Values of band gap and ionisation energy for films that contain nitrogen

The table lists the band gap and ionisation energy of 13 films that contain nitrogen, calculated with HSE06@PBE in GPAW. All calculations use structures previously relaxed with PBEsol.

```
crystal,crystal structure,film,band gap (eV),ionisation energy (eV)
Si2N2O(010),–,"8 Å, N at the surface",4.5,7.50
BN(110),zinc blende,7.7 Å,3.9,7.52
AlAsN2O(010),Cc,8.7 Å,3.6,7.29
GaAlN2(010),Cm,7.9 Å,3.5,6.62
MgSiN2(11-20),P3m1,10.8 Å,3.0,5.49
SrSiN2(010),P2_1/c,7.3 Å,3.0,4.36
GaN(110),zinc blende,6.4 Å,2.8,6.67
AlGa2N3(010),Imm2,4.7 Å,2.5,6.24
Ga2InN3(100),Cmc2_1,14.9 Å,2.3,6.86
Al3Ga2P4N(010),Cm,5.6 Å,1.5,6.08
Ca2HN(10-10),P-3m1,12.0 Å,1.5,2.75
NaSnN(11-20),P6_3mc,5.0 Å,1.4,3.38
YN(001),rock salt,12.1 Å,1.3,3.93
```

Crystals with a larger band gap tend to have a higher ionisation energy. An exception is MgSiN2(11-20): its band gap is larger than that of Ga2InN3(100) (3.0 eV against 2.3 eV), yet its ionisation energy is lower (5.49 eV against 6.86 eV). The tendency also fails for SrSiN2(010) relative to AlGa2N3(010). With a larger band gap (3.0 eV against 2.5 eV), SrSiN2(010) has an ionisation energy of 4.36 eV, which is lower than the 6.24 eV of AlGa2N3(010). Crystals that contain silicon (3 in the table) average 3.5 eV in band gap, against 2.4 eV for the others.